For 6 crystals of space group R-3m, the mean nearest-neighbour distance and band gap given below were calculated with PBE+SOC using SIESTA 5.4.2.

| crystal | mean nearest-neighbour distance (Å) | band gap (eV) |
|---|---|---|
| CuSn | 2.8018 | 0.0 |
| InCu | 2.8236 | 0.0 |
| GaP | 2.3234 | 0.8 |
| NaIF2 | 2.1640 | 2.1 |
| NaBrF2 | 2.0685 | 2.3 |
| NaClF2 | 2.0051 | 2.6 |

Comparing any two crystals, the one with the larger mean nearest-neighbour distance usually has the smaller band gap. Along NaClF2 2.0051 Å, NaBrF2 2.0685 Å, NaIF2 2.1640 Å, where one element is replaced by the next in its group, the mean nearest-neighbour distance grows step by step.